Calculations with VASP 6.6.1 at the PBEsol level have now been completed for 12 point defects in crystals that contain ruthenium, and the table gives their density of states near the Fermi level and maximum shift of a host atom.

\begin{tabular}{lrrrr}
\hline
crystal & crystal structure & defect & DOS within 0.4 eV of the Fermi level (states/eV per atom) & max. shift of a host atom (Å) \\
\hline
PtRu3 & Cu3Au type & Pt-on-Ru antisite, cell of 32 atoms & 1.030 & 0.0 \\
Al4CoNiRu2 & R-3m & Co-on-Al antisite (8-fold site), cell of 32 atoms & 0.418 & 0.0 \\
IrRu5 & R32 & Ir vacancy, cell of 23 atoms & 0.908 & 0.0 \\
IrRu & WC type & H interstitial, cell of 37 atoms & 0.932 & 0.1 \\
Al2CuRu & Cmmm & Ru-on-Cu antisite (next to 8 Al, 3 Cu and 3 Ru), cell of 32 atoms & 0.303 & 0.1 \\
PtRu2 & R32 & Ru vacancy (next to 4 Pt and 8 Ru), cell of 23 atoms & 1.117 & 0.1 \\
Al4NiRhRu2 & Pmm2 & Rh vacancy, cell of 31 atoms & 0.379 & 0.1 \\
Al4CuRu & I422 & Ru-on-Cu antisite, cell of 24 atoms & 0.492 & 0.1 \\
Ru & hcp & B interstitial, cell of 37 atoms & 0.758 & 0.1 \\
Al3Ru2 & I4/mmm & Al vacancy (next to 9 Al and 5 Ru), cell of 24 atoms & 0.463 & 0.2 \\
RuBiO3 & R3c & O vacancy, cell of 29 atoms & 0.569 & 0.5 \\
RuO2 & P4\_2/mnm & O interstitial, cell of 25 atoms & 0.628 & 0.7 \\
\hline
\end{tabular}

Across these crystals, density of states near the Fermi level does not follow maximum shift of a host atom in any obvious way.